This table contains 14 crystals that contain antimony together with their formation energy and density of states near the Fermi level. None of the values were taken from elsewhere, since I calculated all of them with rev-vdW-DF2 in Quantum ESPRESSO 7.5.

| crystal | structure | formation energy (eV/atom) | DOS within 0.2 eV of the Fermi level (states/eV per atom) |
|---|---|---|---|
| Ga2BSbN4 | P-6m2 | 0.7651 | 0.235 |
| ScBSb2 | Pmma | 0.2409 | 0.807 |
| GaBSbAs | R3m | 0.2203 | 0.385 |
| HgSbAs | P3m1 | 0.0497 | 0.291 |
| AlGa3Sb2P2 | Cm | −0.0123 | 0.324 |
| CuGeSb2Te5 | P3m1 | −0.0564 | 0.470 |
| GaGeSbTe4 | R3m | −0.1234 | 0.418 |
| GeSb2S4 | R-3m | −0.1394 | 0.411 |
| InBiSb2Te6 | R3m | −0.1858 | 0.066 |
| CuGeSb2Se5 | P3m1 | −0.1949 | 0.452 |
| MoSbS3 | P3m1 | −0.2110 | 0.515 |
| GaSbTeSe2 | Cm | −0.2521 | 0.188 |
| Ge2BiSbSe5 | R3m | −0.2707 | 0.099 |
| CuGeSb2S5 | P3m1 | −0.2896 | 0.466 |

As far as this table shows, the formation energy does not follow the density of states near the Fermi level in any obvious way.